# Calculated density, volume per atom and band gap for crystals that contain molybdenum

For 8 crystals that contain molybdenum, the density, volume per atom and band gap were calculated with LDA+U in VASP. The results are given below. The column for mean atomic mass is derived from the formula of each crystal and involves no calculation.

```
crystal          density (g/cm³)  mean atomic mass (u)  volume per atom (Å³)  band gap (eV)
WMo2O9 (Cmmm)              4.896                  43.3                  14.7           0.31
HfCdMoO6 (P312)            7.261                  53.6                  12.3           2.33
MoO2 (P4_2/mnm)            6.236                  42.6                  11.4           0.00
MoO3 (P6/mmm)              4.099                  36.0                  14.6           0.28
MoSO (P4/nmm)              5.866                  48.0                  13.6           0.00
W2MoO9 (Cmmm)              5.682                  50.6                  14.8           0.38
CdMoSiO6 (P312)            5.617                  36.9                  10.9           2.05
CdMoSnO6 (P312)            6.321                  47.0                  12.3           1.99
```

At 7.261 g/cm³, the density of HfCdMoO6 is the highest in the set. The density of MoO3, 4.099 g/cm³, is the lowest. Ranked by density, the crystals largely follow the same ranking in mean atomic mass, but the match is not exact. The tendency does not hold for MoO2 and W2MoO9. Although MoO2 has a higher density (6.236 g/cm³ against 5.682 g/cm³), its mean atomic mass is lower (42.6 u against 50.6 u). W2MoO9 is less dense than MoO2 although its atoms are heavier. The reason is the volume per atom, which is 14.8 Å³ for W2MoO9 against 11.4 Å³ for MoO2. A close match in density (5.682 g/cm³ for W2MoO9, 5.617 g/cm³ for CdMoSiO6) does not carry over to mean atomic mass, which is 50.6 u for W2MoO9 and 36.9 u for CdMoSiO6.